Computed values of band gap and volume per atom for crystals of space group R3m

For 10 crystals of space group R3m, the band gap and volume per atom were obtained from SCAN calculations carried out with GPAW, and the results are collected in the following table. Mean atomic masses are fixed by the chemical formula and therefore require no calculation.

```
crystal   band gap (eV)  volume per atom (Å³)  mean atomic mass (u)
SrTiO3             2.55                  12.0                 36.70
SrHfO3             4.35                  13.9                 62.82
SrZrO3             4.04                  14.2                 45.37
KNO3               3.55                  14.8                 20.22
GaAlAs2            1.21                  22.8                 61.64
InCdPS             1.10                  25.3                 72.57
GaInAs2            0.00                  25.5                 83.60
AlGaSbAs           0.71                  25.6                 73.35
Ga2BiAs            0.00                  27.0                105.84
GaInSbAs           0.00                  28.3                 95.31
```

A larger band gap is usually accompanied by a smaller volume per atom in this table. Not every crystal fits. SrZrO3 has a larger band gap than SrTiO3 (4.04 eV against 2.55 eV), but a larger volume per atom (14.2 Å³ against 12.0 Å³).